## Computed minimum direct gap and ionisation energy for films that contain oxygen

Here are 7 films that contain oxygen. Their minimum direct gap and ionisation energy were calculated with revPBE in VASP. Geometries come from an earlier relaxation with PBEsol.

| crystal | crystal structure | film | minimum direct gap (eV) | ionisation energy (eV) |
|---|---|---|---|---|
| GaInO3(0001) | R-3 | 18.8 Å | 1.812 | 6.00 |
| CaLi2SiO4(100) | I-42m | 12.6 Å | 4.085 | 6.73 |
| HfSnO4(010) | P2_1/m | 6.9 Å | 2.911 | 6.64 |
| TiO2(001) | rutile | 7.4 Å | 1.686 | 5.52 |
| LaTaO4(001) | P2_1/c | 7.6 Å | 4.142 | 5.54 |
| YAlO3(100) | Pnma | 8.0 Å | 3.575 | 6.12 |
| HfSiO4(010) | Cmmm | 13.0 Å | 1.583 | 7.07 |

Here the ionisation energy and the minimum direct gap look unrelated. Similar ionisation energy does not mean similar minimum direct gap: TiO2(001) and LaTaO4(001) have 5.52 eV and 5.54 eV, but 1.686 eV and 4.142 eV. The ionisation energy ranges from 5.52 eV for TiO2(001) to 7.07 eV for HfSiO4(010).